Net spin moment per atom outside the frozen 4f shells and volume per atom of crystals that contain manganese

Using VASP 6.6.1 with PBE, the net spin moment per atom outside the frozen 4f shells and volume per atom were calculated for 11 crystals that contain manganese. The table below shows what came out. The mean atomic mass is not a result of the calculations. It follows directly from the chemical formula.

| crystal | mean atomic mass (u) | net moment per atom, without frozen 4f (μB) | volume per atom (Å³) |
|---|---|---|---|
| Dy2Mn12P7 (P-6) | 57.2 | 0.8 | 12.8 |
| Sm2Mn2Fe15 (R-3m) | 65.7 | 1.1 | 13.1 |
| Tb2Mn11Fe6 (R-3m) | 66.2 | 0.5 | 12.7 |
| Tb4Mn7Si6 (Im-3m) | 69.9 | 0.6 | 16.7 |
| TmMn6GaGe5 (P6mm) | 71.6 | 0.9 | 14.5 |
| DyMn4Ge8 (I4/mmm) | 74.1 | 0.6 | 15.9 |
| SmYMn4Ge4 (P4/mmm) | 75.0 | 0.0 | 17.1 |
| Dy2MnZn2Ge6 (Cmcm) | 86.0 | 0.0 | 18.8 |
| DyMnIn (Pnma) | 110.8 | 0.0 | 23.0 |
| Dy12Mn6Al (Im-3) | 121.4 | 0.4 | 23.9 |
| TmMn3Pt8Si4 (R3m) | 125.4 | 0.3 | 15.5 |

As a rule, crystals with a larger net spin moment per atom outside the frozen 4f shells have a lower mean atomic mass, though the rule does not hold in every case. We can see an exception when we compare Dy12Mn6Al with SmYMn4Ge4. Dy12Mn6Al has the larger net spin moment per atom outside the frozen 4f shells (0.4 μB against 0.0 μB), and yet its mean atomic mass of 121.4 u is higher than the 75.0 u of SmYMn4Ge4. We find another exception in TmMn6GaGe5 and Tb2Mn11Fe6. Although the net spin moment per atom outside the frozen 4f shells is larger for TmMn6GaGe5 (0.9 μB) than for Tb2Mn11Fe6 (0.5 μB), the mean atomic mass of TmMn6GaGe5, 71.6 u, is higher than that of Tb2Mn11Fe6, which is 66.2 u.